For 14 films with (001) faces that contain nitrogen, I calculated the electron affinity, mean nearest-neighbour distance and ionisation energy with PBEsol in VASP, and the results are in the table below.

| crystal | crystal structure | film | electron affinity (eV) | mean nearest-neighbour distance (Å) | ionisation energy (eV) |
|---|---|---|---|---|---|
| CsCNO(001) | Pnma | 11.2 Å | 1.25 | 1.6623 | 5.7 |
| Al3In2N5(001) | – | 10 Å, In at the surface | 1.65 | 2.0281 | 2.0 |
| LaY2N3(001) | – | 15 Å, La at the surface | 1.96 | 2.3840 | 2.0 |
| YScInN3(001) | – | 10 Å, Y at the surface | 2.36 | 2.2068 | 2.9 |
| Sc2GaN3(001) | I4/mmm | 6.6 Å | 2.58 | 2.0987 | 3.4 |
| Zr2N2O(001) | Pnma | 4.2 Å | 3.34 | 1.9666 | 4.3 |
| Sc2InN3(001) | Immm | 14.4 Å | 3.42 | 2.1747 | 3.7 |
| ScN(001) | rock salt | 6.7 Å | 3.48 | 2.1824 | 3.5 |
| SiGeN2O(001) | P2_1 | 14.4 Å | 3.78 | 1.7003 | 6.5 |
| ScInN2(001) | I4_1/amd | 6.8 Å | 3.78 | 2.2038 | 3.9 |
| Ta2SbN5(001) | – | 10 Å, Sb at the surface | 4.48 | 1.9725 | 5.0 |
| ScAlInN3(001) | – | 10 Å, Al at the surface | 4.82 | 2.0654 | 4.9 |
| TaSeN(001) | P2_1/c | 11.2 Å | 5.44 | 2.1662 | 5.6 |
| HfMoN2O2(001) | C2/m | 13.0 Å | 5.74 | 1.8770 | 7.1 |

Where the mean nearest-neighbour distance is larger, the ionisation energy tends to be lower. Against this, ScInN2(001) has a larger mean nearest-neighbour distance than Al3In2N5(001) (2.2038 Å against 2.0281 Å), while its ionisation energy is higher: 3.9 eV against 2.0 eV.

Take ScN(001) and TaSeN(001). Their mean nearest-neighbour distance is almost equal (2.1824 Å against 2.1662 Å), while their ionisation energy differs clearly (3.5 eV against 5.6 eV). On average, the ionisation energy is 5.9 eV for the 4 crystals that contain oxygen and 3.7 eV for the others.